Results for crystals that contain indium: volume per atom and formation energy

Listed in the table are the volume per atom and formation energy of 10 crystals that contain indium, computed with PBE using the VASP 6.6.1 code. Unlike the other columns, the mean atomic mass needs no calculation of this kind, since it is fixed by the formula.

| crystal | volume per atom (Å³) | mean atomic mass (u) | formation energy (eV/atom) |
|---|---|---|---|
| Al3In3Co2Cu2 (Pm) | 16.54 | 67.0 | -0.146 |
| MgIn6Fe6 (P6/mmm) | 17.30 | 80.6 | 0.098 |
| In3Cu5O4 (Pm) | 17.53 | 60.5 | -0.433 |
| InHgO (Cmme) | 23.78 | 110.5 | -0.122 |
| AlIn5Sb3N3 (Pm) | 24.82 | 84.0 | 0.089 |
| NaIn3 (Fm-3m) | 26.90 | 91.9 | -0.076 |
| GaIn10Sn (C2) | 27.04 | 111.4 | 0.021 |
| Pr11Cr4In9 (Cmmm) | 27.72 | 116.3 | -0.206 |
| Ga2In2SbAs3 (Cm) | 28.12 | 89.5 | -0.219 |
| Ga3InSb4 (Pm) | 31.59 | 101.4 | -0.129 |

- The volume per atom is largest for Ga3InSb4 (31.59 Å³) and smallest for Al3In3Co2Cu2 (16.54 Å³).
- A higher mean atomic mass and a larger volume per atom tend to go together in these crystals, even if not every crystal fits the pattern.
- Look at InHgO and Ga2In2SbAs3 to see that the rule is not strict: InHgO has a higher mean atomic mass (110.5 u against 89.5 u), but a smaller volume per atom (23.78 Å³ against 28.12 Å³).
- The 3 crystals that contain gallium have a mean volume per atom of 28.92 Å³, while the rest average 22.08 Å³.